**Calculated elastic constant C11, mean nearest-neighbour distance, elastic constant C12 and elastic constant C44 of crystals of space group P3m1**

Each of the 10 crystals of space group P3m1 in the table has its elastic constant C11, mean nearest-neighbour distance, elastic constant C12 and elastic constant C44 from a calculation with PBEsol, run in VASP 6.6.1.

```
crystal,C11 (GPa),mean nearest-neighbour distance (Å),C12 (GPa),C44 (GPa)
AlGaB2N4,417.05,1.674,163,122
AlIn5As3N3,126.44,2.294,57,26
CuInS2,112.97,2.326,75,13
Zn2CdS3,109.84,2.348,50,23
In3SbPN,91.87,2.398,45,18
Mg2Hg2SeS3,79.52,2.509,49,14
Al2GaSb2P,109.61,2.510,38,29
Rb2Au6P2IBr,39.49,2.582,16,10
In3SbAs2,85.43,2.664,35,21
CdHg2Te2Se,66.85,2.735,35,12
```

As a rule, though not without exceptions, a higher elastic constant C11 goes with a higher elastic constant C44 in this table. The tendency does not hold for CuInS2 and In3SbAs2. The elastic constant C11 of CuInS2 is higher (112.97 GPa against 85.43 GPa), but its elastic constant C44 is lower (13 GPa against 21 GPa). Not all of these crystals are necessarily accessible. Calculations like these cannot decide that, and some structures exist only on paper.